## Work function and net spin moment per atom across a set of films that contain silicon

The table lists work function and net spin moment per atom for 7 films that contain silicon. All values were calculated with LDA in VASP. Before these calculations, the structures had been relaxed with PBE.

| crystal | crystal structure | film | work function (eV) | net moment per atom (μB) |
|---|---|---|---|---|
| LaCoSi(100) | P4/nmm | 10.1 Å | 3.21 | 0.000 |
| CaMnSi(100) | P4/nmm | 7.9 Å | 3.44 | 0.659 |
| VSi2(0001) | P6_422 | 8.5 Å | 4.38 | 0.141 |
| Mn2SiGe(100) | P2_1 | 4.6 Å | 4.65 | 1.091 |
| Al2Co3Si(100) | – | 8 Å, Si at the surface | 4.78 | 0.260 |
| CrSi(11-20) | P6_3/mmc | 8.3 Å | 5.02 | 0.956 |
| Fe3Si(110) | Fm-3m | 9.9 Å | 5.09 | 1.318 |

The largest net spin moment per atom in the table is that of Fe3Si(110), 1.318 μB. The smallest is that of LaCoSi(100), 0.000 μB. The net spin moment per atom and the work function mostly rise together. Where the net spin moment per atom is larger, the work function is usually larger too. The tendency does not hold for every pair. For CaMnSi(100), the net spin moment per atom is larger than for VSi2(0001) (0.659 μB and 0.141 μB), but the work function is smaller (3.44 eV and 4.38 eV).